**Change in volume per atom and distance to the site's neighbours calculated for point defects in crystals that contain carbon**

For 7 point defects in crystals that contain carbon we calculated the change in volume per atom and distance to the site's neighbours with PBE, using the unnamed code. The results are collected in the table below.

| crystal | crystal structure | defect | change in volume (%) | mean distance to neighbours (Å) |
|---|---|---|---|---|
| SiC | R3m | B-doped, cell of 40 atoms | -1.6 | 1.7693 |
| Si4SnC5 | P3m1 | Al-doped, cell of 70 atoms | -1.2 | 1.9778 |
| Ti3WCN | Imm2 | 12.5% Mo | 0.0 | 2.0706 |
| GeC | wurtzite | Al-doped, cell of 48 atoms | 0.0 | 2.0149 |
| TiNb5C3N3 | Cm | 16.7% O | 0.2 | 2.3403 |
| SnC | P6_3mc | N-doped, cell of 36 atoms | 0.4 | 2.2239 |
| Ti3WC4 | R-3m | Ta-doped, cell of 32 atoms | 0.7 | 2.1898 |

- The change in volume per atom and the distance to the site's neighbours broadly increase together across the table.
- This tendency is not without exceptions. Ta-doped Ti3WC4 has a larger change in volume per atom than TiNb5C3N3 with 16.7% O (0.7 % against 0.2 %), yet its distance to the site's neighbours is smaller (2.1898 Å against 2.3403 Å).
- Of the crystals considered, TiNb5C3N3 with 16.7% O has the largest distance to the site's neighbours, at 2.3403 Å, whereas B-doped SiC, at 1.7693 Å, has the smallest.
- Of the crystals in the table, 3 contain titanium. Their mean distance to the site's neighbours is 2.2002 Å, whereas the remaining crystals average 1.9965 Å.